Calculated volume per atom and formation energy of crystals that contain bismuth

In a series of UPET calculations with PET-MAD-S 1.6, the volume per atom and formation energy were determined for 16 crystals that contain bismuth, and the table summarizes the outcome.

```
crystal              volume per atom (Å³)  formation energy (eV/atom)
BiTe (P6_3/mmc)                    41.973                        0.10
AlGaBi2 (P3m1)                     32.239                        0.00
Ga2In2Bi3P (Pmm2)                  31.714                       -0.09
In2BiP (R3m)                       31.615                       -0.14
Pb11Bi (Pmm2)                      31.427                        0.03
Ga2BiSb (Pmm2)                     30.512                       -0.13
Ga4InBi3P2 (R3m)                   28.262                       -0.12
Ge2Bi2Se5 (Cm)                     28.090                       -0.27
GeBiSbSe4 (I-4m2)                  27.197                       -0.17
Mg3Bi (Cu3Au type)                 23.902                       -0.12
Cs2RbBiH6 (Fm-3m)                  23.177                        0.02
Au2Bi (cubic Laves)                21.641                        0.02
PdBi (CsCl type)                   21.250                       -0.18
Li6BiSb (P-6m2)                    20.255                       -0.69
InCu3AuBi (P-6m2)                  18.146                        0.21
ScIn3Bi2N6 (C2)                    13.768                        0.00
```

Within the table, BiTe has the largest volume per atom, at 41.973 Å³, while ScIn3Bi2N6 has the smallest, at 13.768 Å³. No evident connection between the volume per atom and the formation energy can be read from the table.